# Comparing defect formation energy, outward shift of the neighbours and maximum shift of a host atom among point defects in crystals that contain oxygen

The following table gives calculated values for the defect formation energy, outward shift of the neighbours and maximum shift of a host atom of 12 point defects in crystals that contain oxygen. The calculations were carried out in UPET 0.3.1 with PET-OMat-S.

```
crystal    crystal structure                                                                        defect  defect formation energy (eV)  mean outward shift of neighbours (Å)  max. shift of a host atom (Å)
InGaZnO4                 R3m                                           Ga-on-In antisite, cell of 28 atoms                        -0.143                                 -0.12                            0.1
ScAlIn2O6                 R3                             Al-on-In antisite (site 2 of 2), cell of 40 atoms                        -3.050                                 -0.18                            0.3
Sr2HfTiO6               I4/m                                           Hf-on-Ti antisite, cell of 40 atoms                        -1.146                                  0.07                            0.1
GaAuO2              P6_3/mmc                                           Ga-on-Au antisite, cell of 32 atoms                        -0.970                                  0.06                            0.1
SnSiO4                  Cmmm  Si-on-Sn antisite, −1.5% biaxial strain in the (010) plane, cell of 24 atoms                        -3.459                                 -0.16                            0.2
Cu2O                P4_2/nnm         Cu vacancy, +0.8% biaxial strain in the (001) plane, cell of 23 atoms                         0.349                                 -0.16                            0.2
PbGeO3                   R3c                                                  Ge vacancy, cell of 29 atoms                         4.713                                  0.23                            0.6
BaRuO3              P6_3/mmc                                                  Ru vacancy, cell of 39 atoms                         1.184                                  0.17                            0.4
SrTiO3                I4/mcm                                                  Sr vacancy, cell of 39 atoms                         8.037                                  0.07                            0.2
Hf2SiSnO8              I-4m2                             Sn-on-Hf antisite (4-fold site), cell of 48 atoms                         6.156                                 -0.03                            0.1
ZrSiO4                I4_1/a                                                  Si vacancy, cell of 23 atoms                        13.320                                  0.20                            0.2
TiIrO4                 I-4m2                                                  Ti vacancy, cell of 29 atoms                         8.215                                  0.21                            0.4
```

Of the crystals in the table, the Si vacancy in ZrSiO4 has the highest defect formation energy, 13.320 eV, and the Si-on-Sn antisite in SnSiO4 has the lowest, -3.459 eV. There is a general tendency for the outward shift of the neighbours to be larger where the defect formation energy is higher. Not every crystal fits this picture. For the Cu vacancy in Cu2O the defect formation energy is 0.349 eV, which is higher than the -1.146 eV of the Hf-on-Ti antisite in Sr2HfTiO6, but for the Hf-on-Ti antisite in Sr2HfTiO6 the outward shift of the neighbours is 0.07 Å, and that of the Cu vacancy in Cu2O, -0.16 Å, is smaller. Another exception is found when the Sr vacancy in SrTiO3 is compared with the Ge vacancy in PbGeO3. The defect formation energy of the Sr vacancy in SrTiO3 is higher, at 8.037 eV compared with 4.713 eV for the Ge vacancy in PbGeO3, but its outward shift of the neighbours of 0.07 Å is smaller than the value of 0.23 Å for the Ge vacancy in PbGeO3.